Computed work function and mean nearest-neighbour distance in films that contain hafnium

The table below lists the work function and mean nearest-neighbour distance of 9 films that contain hafnium. I calculated all values with PBE in Quantum ESPRESSO.

```
crystal          crystal structure                    film  work function (eV)  mean nearest-neighbour distance (Å)
Hf2PdSi3(001)                    –  8 Å, Pd at the surface                4.76                                2.515
ZrHfCo4Si4(010)               C2/m                   5.6 Å                4.52                                2.335
HfN(110)                 rock salt                   8.0 Å                3.83                                2.187
Hf2CN(100)                    C2/m                   4.9 Å                3.52                                2.227
HfVGa(001)                       –  7 Å, Ga at the surface                3.50                                2.659
ZrHf3(11-20)                 P-6m2                   8.0 Å                3.18                                3.030
SrHfZn2(110)                P4/mmm                   7.4 Å                3.16                                2.926
HfVGe(001)                       –  7 Å, Ge at the surface                3.16                                2.649
ZrHf(11-20)                WC type                   6.4 Å                3.13                                3.019
```

Of all entries, Hf2PdSi3(001) has the largest work function, at 4.76 eV, and ZrHf(11-20) the smallest, at 3.13 eV. On the whole, work function falls as mean nearest-neighbour distance rises in this table, though not in every case. There are exceptions, such as Hf2PdSi3(001) and HfN(110): Hf2PdSi3(001) has the larger mean nearest-neighbour distance (2.515 Å against 2.187 Å), yet its work function is larger (4.76 eV against 3.83 eV).